For 16 films that contain sulfur, the table gives the minimum direct gap, ionisation energy and electron affinity as calculated with LDA in CP2K. The crystal structures used here are relaxed beforehand with PBEsol.

```
crystal           crystal structure    film  minimum direct gap (eV)  ionisation energy (eV)  electron affinity (eV)
Zn2TeS(11-20)                  P3m1   8.1 Å                      2.0                    5.57                    3.60
Pb5Te2Se2S(010)                 R3m   4.4 Å                      1.4                    5.05                    3.75
Pb5TeSeS3(11-20)                R3m   8.6 Å                      1.1                    4.90                    3.85
Ag2S(100)                      Cmcm   4.7 Å                      2.1                    5.86                    3.91
Pb3SeS2(110)                 I4/mmm   9.0 Å                      0.8                    4.68                    3.92
Pb5Te2S3(11-20)                R-3m   8.6 Å                      1.1                    4.92                    3.92
Zn2SeS(10-10)                P6_3mc  16.8 Å                      1.4                    5.58                    4.16
Hg5Se2S3(11-20)                 R3m   4.2 Å                      1.3                    5.51                    4.17
InAgS2(11-20)                  P3m1   4.1 Å                      2.1                    6.02                    4.17
GaCuSeS(010)                     Cc   7.7 Å                      1.2                    5.38                    4.19
Ge5Te2Se2S(010)                  Cm   8.0 Å                      0.8                    4.93                    4.22
ZnS(10-10)                   P6_3mc   7.7 Å                      0.8                    5.07                    4.23
Zn5Se2S3(100)                    C2   8.6 Å                      1.4                    5.68                    4.28
Zn3Hg2S5(11-20)                 R3m   7.8 Å                      1.5                    5.96                    4.50
CdHg2S3(11-20)                 P3m1   8.3 Å                      0.9                    5.78                    4.83
GaInS3(11-20)                   R3c  12.7 Å                      1.3                    6.61                    5.32
```

In most cases, a higher ionisation energy goes together with a larger minimum direct gap. The tendency does not hold for CdHg2S3(11-20) and Pb5Te2Se2S(010). With 5.78 eV against 5.05 eV, CdHg2S3(11-20) has the higher ionisation energy, yet its minimum direct gap (0.9 eV) is smaller than that of Pb5Te2Se2S(010) (1.4 eV). We see the same break for GaInS3(11-20) compared with Zn2TeS(11-20). The ionisation energy of GaInS3(11-20) is higher, at 6.61 eV against 5.57 eV for Zn2TeS(11-20), while its minimum direct gap is smaller, at 1.3 eV against 2.0 eV. Averaging the ionisation energy gives 4.89 eV over the 4 crystals that contain lead and 5.66 eV over the others.